**Density of states near the Fermi level and Fermi velocity of crystals that contain platinum from calculation**

Calculations with VASP 6.6.1 at the TPSS level yielded the density of states near the Fermi level and Fermi velocity reported below for 8 crystals that contain platinum. The geometries were taken from earlier relaxations performed with r2SCAN. The mean atomic mass given in the table follows from the composition alone and does not depend on the calculations.

| crystal | mean atomic mass (u) | DOS within 0.2 eV of the Fermi level (states/eV per atom) | mean Fermi velocity (×10⁵ m/s) |
|---|---|---|---|
| ZrPt (CsCl type) | 143.2 | 1.05 | 5.465 |
| Pt2SeS (P4/mmm) | 125.3 | 0.51 | 10.531 |
| PtRh2Mo (Pmm2) | 124.2 | 1.06 | 3.473 |
| VPt (Pmma) | 123.0 | 1.00 | 3.169 |
| Pt2SeO (P4/mmm) | 121.3 | 0.60 | 7.234 |
| PtSnO2 (R-3m) | 86.4 | 0.43 | 4.366 |
| PtGeO2 (R-3m) | 74.9 | 0.46 | 3.985 |
| CoPtO2 (R-3m) | 71.5 | 0.16 | 6.455 |

The mean atomic mass and the density of states near the Fermi level tend to increase together, so that crystals whose mean atomic mass is higher mostly show a higher density of states near the Fermi level. Not all pairs follow the trend. For Pt2SeS, the mean atomic mass is higher than for VPt (125.3 u against 123.0 u), while the density of states near the Fermi level of Pt2SeS (0.51 states/eV per atom) is lower than that of VPt (1.00 states/eV per atom). A mean density of states near the Fermi level of 0.41 states/eV per atom is found for the 4 crystals that contain oxygen, against 0.91 states/eV per atom for the remaining crystals. The highest density of states near the Fermi level in the table is found for PtRh2Mo, at 1.06 states/eV per atom, and the lowest for CoPtO2, at 0.16 states/eV per atom. A similar mean atomic mass, 125.3 u for Pt2SeS and 124.2 u for PtRh2Mo, does not imply a similar density of states near the Fermi level: the values are 0.51 states/eV per atom and 1.06 states/eV per atom.